## Computed density of states near the Fermi level and formation energy of crystals that contain titanium

We calculated the density of states near the Fermi level and formation energy of 10 crystals that contain titanium with r2SCAN, using GPAW, and collected the results in the table below.

```
crystal    structure  DOS within 0.2 eV of the Fermi level (states/eV per atom)  formation energy (eV/atom)
TiRu2CN2      I4/mmm                                                      1.041                      0.0414
SrTiZnNi2       Amm2                                                      0.764                      0.0252
TiWC2           Pmm2                                                      0.709                     -0.1737
Ti2NbVSi4       Pmmm                                                      0.521                     -0.4223
TiPdGe        P4/nmm                                                      0.747                     -0.4361
TiW3N2          Imm2                                                      0.334                     -0.5325
TiSi2           Cmcm                                                      0.244                     -0.5455
TiMoN2          P3m1                                                      0.401                     -0.9096
ZrTiNb2N4       P4mm                                                      0.417                     -1.5093
Ti3N2           R-3c                                                      0.407                     -1.6052
```

There is a tendency for a higher density of states near the Fermi level to come with a higher formation energy, with some exceptions. One exception is ZrTiNb2N4 compared with TiW3N2: ZrTiNb2N4 has the higher density of states near the Fermi level of the two (0.417 states/eV per atom against 0.334 states/eV per atom), yet its formation energy is lower (-1.5093 eV/atom against -0.5325 eV/atom). A further exception shows up for Ti3N2 and TiSi2. With 0.407 states/eV per atom against 0.244 states/eV per atom, Ti3N2 has the higher density of states near the Fermi level of the two, while its formation energy (-1.6052 eV/atom) is lower than that of TiSi2 (-0.5455 eV/atom). Looking at the density of states near the Fermi level, TiRu2CN2 comes out on top with 1.041 states/eV per atom, and TiSi2 comes last with 0.244 states/eV per atom. A good pair to compare is TiMoN2 and Ti3N2. Their densities of states near the Fermi level are close, at 0.401 states/eV per atom and 0.407 states/eV per atom, while their formation energies are well apart, at -0.9096 eV/atom and -1.6052 eV/atom.

These results do not tell us which of the crystals can be made. Some of them exist only on paper.